The maximum zone-centre phonon frequency without LO shift, mean nearest-neighbour distance and formation energy of crystals of space group Pmm2 as calculated

The maximum zone-centre phonon frequency without LO shift, mean nearest-neighbour distance and formation energy shown in the table for 14 crystals of space group Pmm2 are not measured but computed, using SevenNet-l3i5 as implemented in SevenNet.

```
crystal     max. phonon at Γ, no LO shift (cm⁻¹)  mean nearest-neighbour distance (Å)  formation energy (eV/atom)
CsBiTeSe                                  117.12                                3.062                       −0.59
CuAg2Sb                                   138.28                                2.853                        0.08
Pt4PbBi2Sb                                163.49                                2.812                       −0.32
CoPtW2                                    205.19                                2.694                       −0.07
CuIrW2                                    222.72                                2.730                        0.04
CoPdSbAs                                  255.29                                2.511                       −0.29
ZrCo6Mo                                   263.14                                2.460                       −0.12
LiZrNbAu                                  424.54                                2.738                        0.00
Ca2NbSnO6                                 628.70                                2.107                       −2.37
Sr2ZrPbO6                                 673.58                                2.195                       −2.41
NbAlPb2O6                                 677.88                                2.046                       −2.08
CaZr2PbO6                                 715.12                                2.127                       −2.78
CaHf2PbO6                                 743.33                                2.126                       −2.93
CaTi2PbO6                                 754.40                                1.974                       −2.72
```

As a tendency, the crystals whose formation energy is higher show a lower maximum zone-centre phonon frequency without LO shift, even if a few do not fit. A counterexample is provided by LiZrNbAu, whose formation energy of 0.00 eV/atom is higher than the −0.59 eV/atom of CsBiTeSe, while its maximum zone-centre phonon frequency without LO shift (424.54 cm⁻¹) is nevertheless higher than the 117.12 cm⁻¹ of CsBiTeSe.